Calculated elastic constant C33 and elastic constant C13 for crystals that contain silicon

The table lists the elastic constant C33 and elastic constant C13 of 8 crystals that contain silicon, calculated with PBE+D3(BJ) in CP2K.

```
crystal            C33 (GPa)  C13 (GPa)
SiGe9 (I-4m2)            112      38.89
Ba3Si (P6_3/mcm)          12       4.73
ZnSiN2 (P3m1)            399      84.01
CaIn2Si2 (P4mm)           60      18.90
Ba3Si2 (P4_32_12)         63      24.61
BaSi2 (P6/mmm)           101      33.48
ZnSiN2 (R3m)             365      90.08
BaAlSi (P-6m2)            79      22.43
```

As a tendency, the elastic constant C33 increases with the elastic constant C13, so crystals with a higher elastic constant C13 mostly show a higher elastic constant C33. Ba3Si2 goes against this tendency: its elastic constant C13 is higher than that of BaAlSi (24.61 GPa against 22.43 GPa), yet its elastic constant C33 is lower (63 GPa against 79 GPa). For the 4 crystals that contain barium, the mean elastic constant C13 comes to 21.31 GPa. The remaining crystals have a mean of 57.97 GPa.